Using r2SCAN+D3(BJ) as implemented in VASP 6.6.1, the band gap and energy above the bulk of 9 sheets that contain sulfur were calculated. The results are shown below.

<table>
<tr><th>crystal</th><th>form</th><th>band gap (eV)</th><th>energy above the bulk (J/m²)</th></tr>
<tr><td>NbMoS4</td><td>2 layers</td><td>0.00</td><td>0.52</td></tr>
<tr><td>Hf2TeSe2S</td><td>2 layers</td><td>0.35</td><td>0.33</td></tr>
<tr><td>NbReMoS6</td><td>3 layers</td><td>0.70</td><td>0.46</td></tr>
<tr><td>Hg3AsSe3SI</td><td>3 layers</td><td>0.98</td><td>0.43</td></tr>
<tr><td>SrBiS2F</td><td>single layer</td><td>1.13</td><td>0.58</td></tr>
<tr><td>Au2SO4</td><td>4 layers</td><td>1.44</td><td>0.36</td></tr>
<tr><td>W2MoSe3S3</td><td>single layer</td><td>1.75</td><td>0.43</td></tr>
<tr><td>Ga4SeS3</td><td>2 layers</td><td>2.37</td><td>0.27</td></tr>
<tr><td>Cu2SO4</td><td>single layer</td><td>2.42</td><td>0.61</td></tr>
</table>

The energy above the bulk is highest for Cu2SO4 and lowest for Ga4SeS3, with values of 0.61 J/m² and 0.27 J/m². The energy above the bulk does not follow the band gap in any clear way here. Averaged over the 4 crystals that contain selenium, the energy above the bulk is 0.36 J/m², compared with 0.51 J/m² for the rest.